Calculated band gaps of crystals that contain germanium

The following table gathers calculated band gaps for 8 crystals that contain germanium. The calculations were performed in GPAW at the r2SCAN level. The crystal structures had previously been relaxed with LDA. It should be borne in mind that the mean atomic mass follows from the formula rather than from the calculations.

```
crystal	band gap (eV)	mean atomic mass (u)
GeSn4C (Imm2)	0.000	93.25
HfCo6Si2Ge4 (P-6m2)	0.000	67.60
TiSiGe (C2/c)	0.000	49.53
Si2Ge2SnC (P3m1)	0.000	55.36
RuGe (P2_13)	0.187	86.85
Si3Ge (P3m1)	0.556	39.22
SiGe2 (Pmn2_1)	0.666	57.78
SiGe3 (R3m)	0.676	61.49
```

Knowing the band gap of a crystal in this set would tell one little about its mean atomic mass.